Iodine vacancies: outward shift of the neighbours and maximum shift of a host atom

For 10 iodine vacancies, the table gives outward shift of the neighbours and maximum shift of a host atom. Everything in it was computed with PBE in GPAW 26.7.0.

```
crystal  crystal structure                                                                 defect  mean outward shift of neighbours (Å)  max. shift of a host atom (Å)
CsRbI2                R-3m                                            I vacancy, cell of 27 atoms                                   0.0                          0.028
CsI              CsCl type                                            I vacancy, cell of 31 atoms                                   0.0                          0.033
TlI              rock salt                                            I vacancy, cell of 31 atoms                                   0.1                          0.087
SrI2                  Pnma                              I vacancy (3-fold site), cell of 23 atoms                                  -0.1                          0.093
Ca3PI3               Pm-3m                                            I vacancy, cell of 27 atoms                                  -0.1                          0.124
PbIF                     –                                     I vacancy, sheet, cell of 23 atoms                                   0.0                          0.158
GeI2                     –                                     I vacancy, sheet, cell of 35 atoms                                  -0.1                          0.238
LiI               wurtzite  I vacancy, −1.2% biaxial strain in the (0001) plane, cell of 35 atoms                                  -0.2                          0.243
BaI2                 P-62m                              I vacancy (4-fold site), cell of 26 atoms                                  -0.2                          0.295
Zn2PI                    –                                     I vacancy, sheet, cell of 35 atoms                                  -0.6                          0.790
```

The maximum shift of a host atom ranges from 0.028 Å for the I vacancy in CsRbI2 up to 0.790 Å for the I vacancy in Zn2PI. The maximum shift of a host atom and the outward shift of the neighbours tend to move in opposite directions here. Where the maximum shift of a host atom is larger, the outward shift of the neighbours is usually smaller. It doesn't hold for the I vacancy in TlI and the I vacancy in CsRbI2. With 0.087 Å against 0.028 Å, the I vacancy in TlI has the larger maximum shift of a host atom of the two, yet its outward shift of the neighbours (0.1 Å) is larger than that of the I vacancy in CsRbI2 (0.0 Å).